The table gives the density and formation energy of 11 crystals of space group I4/mmm that contain silicon, all of which I computed at the PBEsol level using VASP 6.6.1.

```
crystal,density (g/cm³),formation energy (eV/atom)
YMn2Si2,5.60,-0.6790
ScCu2Si2,5.30,-0.5560
TaNi2Si2,9.35,-0.5768
VMo4Si10,6.03,-0.5889
CoPd2Si6,5.59,-0.4033
WSi2,9.93,-0.4479
Co2Pd3Si10,5.55,-0.4154
Co3Pt2Si10,6.83,-0.5691
ThAu2Si2,12.12,-0.6302
ScNi2Si2,5.35,-0.8576
LuRu2Si2,9.05,-0.8855
```

- Sorting the crystals by density reveals no clear pattern in the formation energy.
- The 3 crystals that contain cobalt have a mean formation energy of −0.4626 eV/atom, against −0.6527 eV/atom for the rest.
- In terms of formation energy, CoPd2Si6 (−0.4033 eV/atom) and LuRu2Si2 (−0.8855 eV/atom) mark the two ends of the set.